## Calculated density of states near the Fermi level and Fermi velocity for crystals of space group R3m

For 13 crystals of space group R3m we calculated the density of states near the Fermi level and Fermi velocity with PBEsol in Quantum ESPRESSO 7.5, and the table collects the results. We didn't compute the mean atomic mass. It is set by the formula of each crystal.

```
crystal,DOS within 0.2 eV of the Fermi level (states/eV per atom),mean Fermi velocity (×10⁵ m/s),mean atomic mass (u)
AuSbAsI,0.6,5.800,130.14
AuSbAsCl,0.7,4.898,107.28
ZnCdTeSe,0.3,5.392,96.09
CoCu2Pt,0.8,3.888,95.28
InAuP2,0.5,6.216,93.43
CrCdTeSe,0.5,3.065,92.74
VGaGe2,0.7,4.209,66.48
HfCrCN,0.6,2.995,64.13
GaSbP2,0.2,4.780,63.36
KMnSe2,0.5,2.148,62.99
MgCuSe2,0.6,3.601,61.45
Co2NiCu,0.9,3.337,60.03
YZrHCl,1.1,1.521,54.15
```

If you scan the Fermi velocity column, the top value belongs to InAuP2 with 6.216 ×10⁵ m/s and the bottom value to YZrHCl with 1.521 ×10⁵ m/s. In general, a higher Fermi velocity comes with a higher mean atomic mass in this table, with some exceptions.

One pair that breaks the pattern is InAuP2 and AuSbAsCl. The Fermi velocity of InAuP2 is 6.216 ×10⁵ m/s and that of AuSbAsCl is 4.898 ×10⁵ m/s, yet the mean atomic mass of InAuP2, 93.43 u, is lower than the 107.28 u of AuSbAsCl. Group the crystals into those that contain gold, 3 of them, and the others. The mean Fermi velocity is 5.638 ×10⁵ m/s for the first group and 3.494 ×10⁵ m/s for the second.